**Band gaps for a set of crystals that contain indium**

The table lists the band gaps of 8 crystals that contain indium, as calculated with AM05 in Quantum ESPRESSO. The structures used had been relaxed beforehand with PBEsol. The mean atomic mass listed in the table is obtained from the formula alone.

```
crystal	band gap (eV)	mean atomic mass (u)
In5Au2Sb7 (R3m)	0.0	130
InAg2Au (P-6m2)	0.0	132
Al4InSb5 (R3m)	0.9	83
Sc2InN3 (P-3m1)	1.0	41
In2SbAs (P3m1)	0.0	107
InS (Pnnm)	0.8	73
GaInP2 (R3m)	0.7	62
Sc2AlInN4 (P-4m2)	1.7	36
```

Averaged over the 3 crystals that contain antimony, the band gap is 0.3 eV, compared with 0.8 eV for the rest of the table. A general tendency is observed for the mean atomic mass to fall as the band gap rises. The tendency is not followed by Al4InSb5 and GaInP2. Although the band gap of Al4InSb5 is larger (0.9 eV against 0.7 eV), its mean atomic mass is higher than that of GaInP2 (83 u against 62 u).